# Crystals of space group I4/mmm that contain tungsten, calculated c-axis Drude plasma energy and bulk modulus

Below are c-axis Drude plasma energy and bulk modulus of 7 crystals of space group I4/mmm that contain tungsten, all computed with PBEsol in Quantum ESPRESSO.

```
crystal  c-axis Drude plasma energy (eV)  bulk modulus (GPa)
NbW2                               6.751                 276
WSi2                               3.070                 234
TaW2                               6.583                 287
W2Mo                               7.883                 312
TiW2                               4.703                 230
Al3W2                              4.051                 165
V2W                                6.689                 234
```

A higher bulk modulus tends to go with a higher c-axis Drude plasma energy. Against this tendency, the bulk modulus of WSi2 exceeds that of TiW2 (234 GPa against 230 GPa), while its c-axis Drude plasma energy is lower: 3.070 eV against 4.703 eV. The bulk modulus is highest for W2Mo, at 312 GPa, and lowest for Al3W2, at 165 GPa. TiW2 and V2W have nearly the same bulk modulus (230 GPa and 234 GPa) but clearly different c-axis Drude plasma energies (4.703 eV and 6.689 eV).